PBEsol calculations with SIESTA were performed for 10 crystals that contain hafnium, and the resulting band gaps are given in the table. The geometries used here were obtained from an earlier relaxation with PBE. The mean atomic mass is not a calculated result but follows directly from the chemical formula.

| crystal | structure | mean atomic mass (u) | band gap (eV) |
|---|---|---|---|
| HfTaC2 | R-3m | 96 | 0.000 |
| HfC | R3m | 95 | 0.597 |
| Zr3Hf2Se10 | C2/m | 95 | 0.000 |
| Hf2TaNbC4 | P2/m | 85 | 0.000 |
| HfWSi4 | Amm2 | 79 | 0.000 |
| HfTiPb2O6 | P4/mmm | 74 | 1.662 |
| Hf2GeSnO8 | I-4m2 | 56 | 2.966 |
| Zr3HfO8 | Immm | 48 | 3.441 |
| ZrHfSiO6 | P3m1 | 44 | 2.364 |
| ZrHfSi2O8 | I-4m2 | 38 | 4.464 |

As a general tendency, crystals whose mean atomic mass is higher have a smaller band gap. One counterexample is found in HfC, whose mean atomic mass is higher than that of HfWSi4 (95 u against 79 u) while its band gap is larger (0.597 eV against 0.000 eV).